# Point defects in crystals that contain strontium compared by distance to the site's neighbours and change in volume per atom

Here are 10 point defects in crystals that contain strontium, with their distance to the site's neighbours and change in volume per atom as calculated with PBEsol using Quantum ESPRESSO.

```
crystal    crystal structure                      defect  mean distance to neighbours (Å)  change in volume (%)
Sr                       bcc                    6.25% Cs                            4.185                  3.09
BaSrCl4               P4/mmm                      25% Cs                            3.322                  2.49
SrCl2               fluorite                      25% Se                            3.110                  4.18
SrMnSbF               P4/nmm  Zn-doped, cell of 32 atoms                            2.853                  0.31
SrZrO3                  Pnma  Pb-doped, cell of 40 atoms                            2.755                  0.22
Sr2TiNbO6               I4/m                       25% Y                            2.747                 −1.25
Sr3Ti2O7              I4/mmm  La-doped, cell of 48 atoms                            2.705                  0.12
Sr2CuO3                 Immm                       25% Y                            2.463                 −1.88
SrCuP               P6_3/mmc                      25% Ni                            2.313                 −1.10
Sr2TiRuO6             P4/mmm   N-doped, cell of 40 atoms                            1.785                  0.06
```

By and large, the larger the distance to the site's neighbours, the larger the change in volume per atom. Not every pair fits. With a distance to the site's neighbours of 2.747 Å, Sr2TiNbO6 with 25% Y is ahead of N-doped Sr2TiRuO6 at 1.785 Å, but its change in volume per atom of −1.25 % is smaller than the 0.06 % of N-doped Sr2TiRuO6. For distance to the site's neighbours, the 5 crystals that contain oxygen average 2.491 Å, against 3.157 Å for the others. Sr with 6.25% Cs tops the list for distance to the site's neighbours with 4.185 Å, while N-doped Sr2TiRuO6 comes last with 1.785 Å.